Values of gap between filled and empty levels, outward shift of the neighbours and maximum shift of a host atom for 10 point defects in crystals that contain scandium. They were calculated in Quantum ESPRESSO with PBEsol.

<table>
<tr><th>crystal</th><th>crystal structure</th><th>defect</th><th>gap between filled and empty levels (eV)</th><th>mean outward shift of neighbours (Å)</th><th>max. shift of a host atom (Å)</th></tr>
<tr><td>ScInPN</td><td>R3m</td><td>In vacancy, cell of 27 atoms</td><td>0.000</td><td>-0.405</td><td>1.77</td></tr>
<tr><td>ScAlCdO4</td><td>R3m</td><td>Cd-on-Sc antisite, cell of 28 atoms</td><td>0.000</td><td>0.118</td><td>0.16</td></tr>
<tr><td>Y2Sc3AlN6</td><td>Cm</td><td>N vacancy (next to 1 Sc and 4 Y), cell of 35 atoms</td><td>0.000</td><td>0.054</td><td>0.15</td></tr>
<tr><td>ScGa2InO6</td><td>P-3m1</td><td>Ga vacancy, cell of 29 atoms</td><td>0.000</td><td>0.118</td><td>0.21</td></tr>
<tr><td>ScInCu2O4</td><td>P-3m1</td><td>In vacancy, cell of 31 atoms</td><td>0.000</td><td>0.177</td><td>0.30</td></tr>
<tr><td>Y2Sc3N5</td><td>C2/m</td><td>N-on-Sc antisite (site 2 of 2), cell of 30 atoms</td><td>0.221</td><td>0.155</td><td>0.22</td></tr>
<tr><td>Y3Sc2GaN6</td><td>P3m1</td><td>Ga-on-Sc antisite (site 1 of 2), cell of 36 atoms</td><td>0.387</td><td>-0.046</td><td>0.12</td></tr>
<tr><td>Y2Sc2InN5</td><td>Cm</td><td>In-on-Sc antisite (site 1 of 2), cell of 30 atoms</td><td>1.154</td><td>0.073</td><td>0.09</td></tr>
<tr><td>ScInO3</td><td>R-3</td><td>In-on-Sc antisite, cell of 40 atoms</td><td>2.989</td><td>0.052</td><td>0.07</td></tr>
<tr><td>Sc2AlGaO6</td><td>R3</td><td>Ga-on-Al antisite, cell of 40 atoms</td><td>4.418</td><td>0.055</td><td>0.06</td></tr>
</table>

Gap between filled and empty levels and maximum shift of a host atom tend to move in opposite directions. Where the gap between filled and empty levels is larger, the maximum shift of a host atom is mostly smaller. An example that breaks the trend is the N-on-Sc antisite in Y2Sc3N5, whose gap between filled and empty levels of 0.221 eV is larger than the 0.000 eV of the N vacancy in Y2Sc3AlN6, but whose maximum shift of a host atom of 0.22 Å is larger than the 0.15 Å of the N vacancy in Y2Sc3AlN6.